Here are 14 crystals that contain selenium with their effective hole mass, band gap and effective electron mass. These values come from PBE+D3 calculations run in CP2K.

| crystal | hole mass (mₑ) | band gap (eV) | electron mass (mₑ) |
|---|---|---|---|
| Zn4In2CuAgSe8 (Amm2) | 0.1 | 0.3 | 0.045 |
| Ga2TeSe (P3m1) | 0.2 | 0.4 | 0.117 |
| Zn4TeSe2S (P3m1) | 0.3 | 0.4 | 0.102 |
| Ga4TeSe3 (P3m1) | 0.2 | 0.5 | 0.093 |
| Bi3SbTe3SeS2 (Cm) | 0.2 | 0.5 | 0.154 |
| LiGaSe2 (P-3m1) | 0.4 | 0.6 | 0.301 |
| Zn4Te2SeS (Amm2) | 0.2 | 0.9 | 0.106 |
| Zn2Cd2SeS3 (Pm) | 0.3 | 0.9 | 0.124 |
| K5NaSe3 (P-62m) | 1.2 | 1.1 | 0.253 |
| BiSbSe2Br2 (P2_1/m) | 0.7 | 1.2 | 0.329 |
| BaLi4Se2I2 (P4/mmm) | 0.7 | 1.4 | 0.460 |
| MgZn3Se4 (Cm) | 0.3 | 1.4 | 0.115 |
| MgZn2Se3 (Imm2) | 0.3 | 1.7 | 0.130 |
| NaLuSeS (I4_1md) | 0.5 | 2.0 | 0.359 |

The largest band gap in the table belongs to NaLuSeS (2.0 eV). The smallest belongs to Zn4In2CuAgSe8 (0.3 eV). Looking down the columns, crystals with a larger band gap usually also show a larger effective hole mass. For Zn4Te2SeS and Zn4TeSe2S, the band gap is 0.9 eV and 0.4 eV, and the effective hole mass is 0.2 mₑ and 0.3 mₑ. Here the crystal with the larger band gap has the smaller effective hole mass, against the tendency. Another exception: MgZn2Se3 has a larger band gap than K5NaSe3 (1.7 eV against 1.1 eV), but its effective hole mass is smaller, 0.3 mₑ compared with 1.2 mₑ. If you take the 5 entries that contain tellurium, their band gap averages 0.5 eV. For the others the average is 1.2 eV.